This table reports calculated Fermi velocities for 6 crystals of space group R3m that contain chlorine. The calculations were made with PBE in GPAW 26.7.0. The crystal structures were relaxed beforehand with a different method, PBEsol. The mean atomic mass is fixed by the formula of each crystal and is therefore not a calculated result.

```
crystal,mean atomic mass (u),mean Fermi velocity (×10⁵ m/s)
KTiPCl,38.35,0.999
NiAgPCl,58.25,2.301
BaTiPCl,62.91,1.554
BaZrPCl,73.74,2.896
BaHfPCl,95.56,3.076
Hg2PCl,116.90,3.751
```

Of the crystals in the table, Hg2PCl has the highest Fermi velocity (3.751 ×10⁵ m/s) and KTiPCl the lowest (0.999 ×10⁵ m/s). Where one crystal has a higher mean atomic mass than another, its Fermi velocity is in most cases higher too. BaTiPCl does not fit this tendency: its mean atomic mass is higher than that of NiAgPCl (62.91 u against 58.25 u), yet its Fermi velocity is lower (1.554 ×10⁵ m/s against 2.301 ×10⁵ m/s).